## Outward shift of the neighbours and maximum shift of a host atom calculated for sulfur vacancies in crystals that contain sulfur

For 9 sulfur vacancies in crystals that contain sulfur, the outward shift of the neighbours and maximum shift of a host atom were computed at the PET-OMat-S+D3(BJ) level with UPET 0.3.1. The results are collected in the table.

| crystal | crystal structure | defect | mean outward shift of neighbours (Å) | max. shift of a host atom (Å) |
|---|---|---|---|---|
| Al4TeSeS2 | P3m1 | S vacancy (site 2 of 2), cell of 71 atoms | −0.232 | 0.241 |
| HfSnS4 | P-3m1 | S vacancy (next to 3 Sn), cell of 23 atoms | 0.003 | 0.690 |
| ZnCd5S6 | P3m1 | S vacancy (site 3 of 6), cell of 47 atoms | −0.303 | 0.466 |
| ZnCdHgS3 | P3m1 | S vacancy (next to 3 Cd and 1 Hg), +2% biaxial strain in the (0001) plane, cell of 23 atoms | −0.259 | 1.458 |
| SnSeS | P3m1 | S vacancy (site 4 of 4), cell of 35 atoms | 0.055 | 0.635 |
| W3MoS8 | P-6m2 | S vacancy (site 3 of 4), cell of 47 atoms | −0.032 | 0.044 |
| Sn4SeS7 | Pm | S vacancy (site 4 of 7), cell of 23 atoms | 0.012 | 0.721 |
| ZnS | R3m | S vacancy (site 4 of 7), cell of 41 atoms | −0.282 | 0.623 |
| InS | – | S vacancy, sheet, cell of 35 atoms | −0.258 | 0.288 |

For these crystals, the outward shift of the neighbours cannot be judged from the maximum shift of a host atom, as no clear trend is seen. Among the crystals listed, the S vacancy in SnSeS has the largest outward shift of the neighbours, at 0.055 Å, and the S vacancy in ZnCd5S6 the smallest, at −0.303 Å. For the 3 crystals that contain tin, the outward shift of the neighbours averages 0.023 Å, whereas the remaining crystals average −0.228 Å.